This memo reports density of states near the Fermi level, maximum atomic spin moment and degree of spin polarisation near the Fermi level for 10 crystals that contain boron. All values come from PBE calculations in FLEUR MaX-R8.1. We relax all structures with PBEsol before these calculations.

| crystal | structure | DOS within 0.2 eV of the Fermi level (states/eV per atom) | max. spin moment of an atom (μB) | degree of spin polarisation (%) |
|---|---|---|---|---|
| VFeB8 | P2/m | 0.26 | 0.3 | 29.22 |
| CrB2 | P6/mmm | 0.86 | 0.5 | 57.52 |
| FeNiB2 | Amm2 | 0.42 | 1.0 | 9.12 |
| FeB | Pnma | 0.77 | 1.2 | 75.81 |
| FeB | Cmcm | 0.78 | 1.3 | 47.30 |
| Fe2CoNiB2 | Cm | 0.91 | 2.0 | 42.17 |
| Fe2CoPtB2 | Cm | 0.83 | 2.2 | 45.57 |
| ErCoAgB2 | I-4m2 | 3.34 | 2.6 | 77.86 |
| ErCoCuB2 | I-4m2 | 3.24 | 2.6 | 78.42 |
| NdIr3B2 | P6/mmm | 2.02 | 3.3 | 92.12 |

The maximum atomic spin moment ranges from 0.3 μB for VFeB8 up to 3.3 μB for NdIr3B2. A higher density of states near the Fermi level usually goes with a larger maximum atomic spin moment in this set. The trend fails for CrB2 against FeB (Pnma): CrB2 leads in density of states near the Fermi level (0.86 states/eV per atom against 0.77 states/eV per atom), but its maximum atomic spin moment is smaller (0.5 μB against 1.2 μB).